The minimum direct gap, effective hole mass and effective electron mass of crystals that contain molybdenum

Calculations with optB88-vdW in VASP supplied the minimum direct gap, effective hole mass and effective electron mass for the 8 crystals that contain molybdenum listed here. Relaxation of the crystal structures preceded these calculations and was carried out with PBE+D3(BJ). The mean atomic mass in the table is not a result of the calculations. It follows directly from the chemical formula.

```json
[
  {"crystal": "WMoTe2Se2", "structure": "Pm", "minimum direct gap (eV)": 1.126, "hole mass (mₑ)": 1.20, "electron mass (mₑ)": 0.57, "mean atomic mass (u)": 115.5},
  {"crystal": "MoTeSe", "structure": "P6_3mc", "minimum direct gap (eV)": 1.300, "hole mass (mₑ)": 1.09, "electron mass (mₑ)": 0.50, "mean atomic mass (u)": 100.8},
  {"crystal": "MoTeSe", "structure": "R3m", "minimum direct gap (eV)": 1.321, "hole mass (mₑ)": 1.08, "electron mass (mₑ)": 0.51, "mean atomic mass (u)": 100.8},
  {"crystal": "W3MoTe2Se6", "structure": "Pmm2", "minimum direct gap (eV)": 0.943, "hole mass (mₑ)": 1.00, "electron mass (mₑ)": 0.67, "mean atomic mass (u)": 114.7},
  {"crystal": "Mo4SeS7", "structure": "P3m1", "minimum direct gap (eV)": 1.259, "hole mass (mₑ)": 0.94, "electron mass (mₑ)": 0.65, "mean atomic mass (u)": 57.3},
  {"crystal": "MoSeS", "structure": "P6_3mc", "minimum direct gap (eV)": 1.593, "hole mass (mₑ)": 0.80, "electron mass (mₑ)": 0.55, "mean atomic mass (u)": 69.0},
  {"crystal": "WMoSe2S2", "structure": "P3m1", "minimum direct gap (eV)": 1.458, "hole mass (mₑ)": 0.76, "electron mass (mₑ)": 0.52, "mean atomic mass (u)": 83.6},
  {"crystal": "WMoSe2S2", "structure": "P-6m2", "minimum direct gap (eV)": 0.698, "hole mass (mₑ)": 0.75, "electron mass (mₑ)": 0.65, "mean atomic mass (u)": 83.6}
]
```

Crystals with a larger minimum direct gap tend, on the whole, to have a smaller effective electron mass. One departure from the rule concerns MoSeS and MoTeSe (P6_3mc). Although MoSeS has the larger minimum direct gap (1.593 eV, compared with 1.300 eV), its effective electron mass of 0.55 mₑ is larger than the 0.50 mₑ of MoTeSe (P6_3mc).